## Films with (001) faces compared by surface energy and mean nearest-neighbour distance

For 15 films with (001) faces, we calculated the surface energy and mean nearest-neighbour distance with MACE-MPA-0 in MACE 0.3.16, and the results are listed in the table.

| crystal | crystal structure | film | surface energy (J/m²) | mean nearest-neighbour distance (Å) |
|---|---|---|---|---|
| Sn(001) | I4_1/amd | 12.1 Å | 0.4 | 3.0945 |
| Bi2Se3(001) | Pnma | 17.1 Å | 0.2 | 2.7841 |
| Ti2Mo5(001) | C2/m | 13.9 Å | 3.0 | 2.6524 |
| TiSiGe(001) | C2/c | 6.5 Å | 1.5 | 2.5773 |
| Co(001) | fcc | 5.3 Å | 2.6 | 2.4569 |
| PdSi(001) | P4/nmm | 5.0 Å | 1.1 | 2.4554 |
| AlNi(001) | P2_13 | 6.9 Å | 1.8 | 2.4067 |
| Mg2ZnO3(001) | I4/mmm | 6.3 Å | 0.8 | 2.1277 |
| Sc2AlN3(001) | I4/mmm | 13.1 Å | 1.1 | 2.0801 |
| AgO(001) | I4_1/a | 4.6 Å | 0.6 | 2.0625 |
| HfSnO4(001) | P2_1/c | 10.8 Å | 1.3 | 2.0363 |
| HfO2(001) | P2_1/c | 10.3 Å | 1.2 | 2.0025 |
| OsO2(001) | rutile | 9.6 Å | 2.0 | 1.9198 |
| Al4GeO8(001) | C2/m | 22.8 Å | 1.3 | 1.8057 |
| LiAlO2(001) | P4_12_12 | 6.3 Å | 1.5 | 1.7541 |

For this set of crystals, surface energy and mean nearest-neighbour distance appear to be unrelated. The mean nearest-neighbour distance runs from 1.7541 Å for LiAlO2(001) up to 3.0945 Å for Sn(001).